**Electron affinity and minimum direct gap of films that contain aluminium**

The table below lists electron affinity and minimum direct gap for 8 films that contain aluminium, all calculated with PBE+D4 in CP2K 2026.2. The crystal structures had been relaxed with PBE before these calculations.

| crystal | crystal structure | film | electron affinity (eV) | minimum direct gap (eV) |
|---|---|---|---|---|
| AlGaO3(0001) | R-3 | 13.4 Å | 3.2 | 3.5 |
| AlHO2(110) | Pnma | 6.9 Å | 2.8 | 3.4 |
| LuAlO3(11-20) | R3c | 5.2 Å | 2.6 | 3.3 |
| AlN(10-10) | wurtzite | 10.8 Å | 2.9 | 2.8 |
| AlAs(110) | zinc blende | 4.1 Å | 3.8 | 2.2 |
| AlGa3SbAs3(11-20) | P3m1 | 4.1 Å | 3.6 | 1.7 |
| Al4SbAsP2(010) | Cm | 8.1 Å | 4.3 | 1.3 |
| AlGa2As3(11-20) | P3m1 | 6.1 Å | 4.6 | 0.7 |

In general, a larger minimum direct gap goes with a smaller electron affinity in this table. Compare AlGaO3(0001) with LuAlO3(11-20): AlGaO3(0001) has the larger minimum direct gap, 3.5 eV against 3.3 eV, while its electron affinity of 3.2 eV is larger than the 2.6 eV of LuAlO3(11-20).